We now look at 8 crystals with the rock-salt structure. Their mean nearest-neighbour distance and maximum zone-centre phonon frequency without LO shift, as given below, come from MS2 calculations carried out in GPAW. The mean atomic mass is simply worked out from the formula, so it is not a result of the calculations.

```
crystal  mean nearest-neighbour distance (Å)  mean atomic mass (u)  max. phonon at Γ, no LO shift (cm⁻¹)
TlCl                                   3.196                   120                                    74
MgO                                    2.106                    20                                   399
NaCl                                   2.793                    29                                   174
TaC                                    2.224                    96                                   570
PbS                                    2.969                   120                                    61
AgI                                    3.027                   117                                    64
AgBr                                   2.882                    94                                    83
RbCl                                   3.302                    60                                   117
```

There is a general tendency for the maximum zone-centre phonon frequency without LO shift to be lower in crystals whose mean atomic mass is higher. Not every pair follows this. Although TaC has a higher mean atomic mass than NaCl (96 u against 29 u), its maximum zone-centre phonon frequency without LO shift is higher (570 cm⁻¹ against 174 cm⁻¹). The maximum zone-centre phonon frequency without LO shift ranges from 61 cm⁻¹ for PbS up to 570 cm⁻¹ for TaC.